This table collects the calculated Fermi velocity, density, minimum optical phonon frequency and maximum zone-centre phonon frequency without LO shift of 6 crystals that contain silicon. All values come from revPBE calculations carried out in GPAW.

| crystal | structure | mean Fermi velocity (×10⁵ m/s) | density (g/cm³) | min. optical phonon at Γ (cm⁻¹) | max. phonon at Γ, no LO shift (cm⁻¹) |
|---|---|---|---|---|---|
| Hf2ZnSi | P4/mmm | 4.70 | 10.3 | 80 | 263 |
| NbNiSi | half-Heusler | 3.01 | 6.5 | 248 | 292 |
| TaNiSi | half-Heusler | 3.69 | 9.6 | 228 | 294 |
| CoSi2 | fluorite | 7.24 | 4.9 | 320 | 328 |
| BaSi2 | CdI2 type | 5.42 | 4.1 | 130 | 378 |
| RuSi2 | fluorite | 5.29 | 5.6 | 242 | 244 |

Where the Fermi velocity is higher, the density is generally lower. One departure from the tendency involves Hf2ZnSi and NbNiSi. Although Hf2ZnSi has the higher Fermi velocity of the two, at 4.70 ×10⁵ m/s against 3.01 ×10⁵ m/s, its density of 10.3 g/cm³ is higher than the 6.5 g/cm³ of NbNiSi. The highest density in the table belongs to Hf2ZnSi, at 10.3 g/cm³, and the lowest to BaSi2, at 4.1 g/cm³.